### Band gaps: crystals that contain carbon

We calculated the band gaps of 11 crystals that contain carbon with r2SCAN+D4, using VASP. The table collects the results. Before these calculations, the structures had been relaxed with PBE. Mean atomic mass comes straight from the formula, not from the calculations.

| crystal | band gap (eV) | mean atomic mass (u) |
|---|---|---|
| SrAg4TeC (R3m) | 0.00 | 94 |
| SiCO4 (C222_1) | 6.96 | 17 |
| Ga7CCl12 (R-3) | 0.00 | 46 |
| CO2 (rutile) | 0.80 | 15 |
| In7CCl12 (R-3) | 0.00 | 62 |
| Si3C (P3m1) | 0.00 | 24 |
| CO2 (P4_12_12) | 7.36 | 15 |
| BaMgC2O6 (R-3c) | 5.11 | 28 |
| ZnHgC2O6 (R-3) | 2.08 | 39 |
| SrAu4TeC (R3m) | 0.00 | 145 |
| CdHgC2O6 (R-3) | 1.88 | 43 |

Of the crystals here, 6 contain oxygen. The band gap averages 4.03 eV among them and 0.00 eV among the rest. Crystals with a larger band gap mostly have a lower mean atomic mass. BaMgC2O6 and CO2 (rutile) go against this. BaMgC2O6 has the larger band gap, 5.11 eV to 0.80 eV, while its mean atomic mass of 28 u is higher than the 15 u of CO2 (rutile). A further exception is CdHgC2O6 compared with Si3C. By band gap, CdHgC2O6 comes out ahead with 1.88 eV against 0.00 eV. Its mean atomic mass is nonetheless higher, 43 u against 24 u.